**Calculated maximum atomic spin moment and Fermi velocity of crystals that contain nickel**

The table lists the maximum atomic spin moment and Fermi velocity of 6 crystals that contain nickel, calculated with AM05 in Quantum ESPRESSO. All structures used here had previously been relaxed with PBE. The mean atomic mass is not a result of the calculations but follows from the formula.

| crystal | structure | max. spin moment of an atom (μB) | mean atomic mass (u) | mean Fermi velocity (×10⁵ m/s) |
|---|---|---|---|---|
| NiAg | R-3m | 0.407 | 83.3 | 3.0 |
| MnNi | R-3m | 0.302 | 56.8 | 2.7 |
| FeNi | R-3m | 2.548 | 57.3 | 3.6 |
| FeNi | CsCl type | 2.747 | 57.3 | 2.3 |
| CoNiSi2 | Pmm2 | 0.302 | 43.4 | 3.6 |
| NiO | rock salt | 0.156 | 37.3 | 4.0 |

The maximum atomic spin moment ranges from 0.156 μB for NiO to 2.747 μB for FeNi (CsCl type). On the whole, the maximum atomic spin moment rises with the mean atomic mass, though not in every case. An exception is NiAg: its mean atomic mass is higher than that of FeNi (CsCl type) (83.3 u against 57.3 u), yet its maximum atomic spin moment is smaller (0.407 μB against 2.747 μB). The mean atomic mass hardly separates MnNi from FeNi (R-3m), at 56.8 u and 57.3 u, while the maximum atomic spin moment does, at 0.302 μB and 2.548 μB.